## Table of maximum atomic spin moments for crystals of space group R3

In the following table, 7 crystals of space group R3 are compared by their maximum atomic spin moments, as calculated with r2SCAN in the unnamed plane-wave code. The calculations start from structures previously relaxed with PBE. The mean atomic mass is not a calculated result but follows directly from the chemical formula.

```
crystal	mean atomic mass (u)	max. spin moment of an atom (μB)
TiIn3O6	48.8	0.321
Ti3InO6	35.4	0.758
FeCo3Si3Ge	48.7	1.160
Fe2RuBiO6	51.8	3.726
LaFe2RuO6	44.8	3.741
VMnCrAlO6	28.1	3.779
MnBiO3	62.4	3.954
```

The largest maximum atomic spin moment belongs to MnBiO3 (3.954 μB), the smallest to TiIn3O6 (0.321 μB). No clear relation between the maximum atomic spin moment and the mean atomic mass is apparent in this table. LaFe2RuO6 and VMnCrAlO6 have nearly the same maximum atomic spin moment (3.741 μB and 3.779 μB), but their mean atomic mass differs clearly: 44.8 u against 28.1 u.